Table of lattice parameter a and density of states near the Fermi level for crystals of space group P-62m that contain germanium

The following table holds results for 7 crystals of space group P-62m that contain germanium, namely their lattice parameter a and density of states near the Fermi level. These were computed with PBEsol in the unnamed code.

```
crystal  a (Å)  DOS within 0.2 eV of the Fermi level (states/eV per atom)
ScCuGe   6.436                                                      0.172
Pt2Ge    6.749                                                      0.213
Pd2Ge    6.712                                                      0.219
ScRuGe   6.902                                                      0.331
Ni2Ge    6.512                                                      0.392
Ge       8.041                                                      0.478
TiWGe    6.997                                                      0.890
```

The lattice parameter a ranges from 6.436 Å for ScCuGe to 8.041 Å for Ge. The density of states near the Fermi level mostly follows the lattice parameter a, so that a larger lattice parameter a tends to come with a higher density of states near the Fermi level.

One exception is Pt2Ge compared with Ni2Ge: its lattice parameter a is larger, 6.749 Å against 6.512 Å, but its density of states near the Fermi level of 0.213 states/eV per atom is lower than the 0.392 states/eV per atom of Ni2Ge. A steady rise in the lattice parameter a is seen in the series Ni2Ge 6.512 Å, Pd2Ge 6.712 Å, Pt2Ge 6.749 Å, where one element is replaced by the next one down its group.